Films with (001) faces compared by minimum direct gap and mean nearest-neighbour distance

This section collects minimum direct gap and mean nearest-neighbour distance for 10 films with (001) faces. The values are results of PBEsol calculations carried out with the unnamed code.

\begin{tabular}{lrrrr}
\hline
crystal & crystal structure & film & minimum direct gap (eV) & mean nearest-neighbour distance (Å) \\
\hline
Pb2TeSe(001) & C2/m & 7.3 Å & 0.325 & 2.938 \\
ZrHfO4(001) & P-42\_1m & 6.4 Å & 4.060 & 1.949 \\
HfO2(001) & rutile & 8.0 Å & 3.269 & 1.993 \\
ZnMoO4(001) & P2/c & 7.3 Å & 2.390 & 1.819 \\
KF(001) & rock salt & 15.9 Å & 5.375 & 2.632 \\
SrHfO3(001) & Pnma & 5.7 Å & 3.263 & 2.068 \\
LiAgF4(001) & P2\_1/c & 4.0 Å & 1.691 & 1.870 \\
HfTiO4(001) & P-42\_1m & 6.2 Å & 3.391 & 1.845 \\
Li2O(001) & Pnma & 11.7 Å & 2.746 & 1.901 \\
AlN(001) & rock salt & 4.0 Å & 3.091 & 2.025 \\
\hline
\end{tabular}

In this table, the minimum direct gap and the mean nearest-neighbour distance show no clear relation to each other. The mean nearest-neighbour distance ranges from 1.819 Å for ZnMoO4(001) to 2.938 Å for Pb2TeSe(001).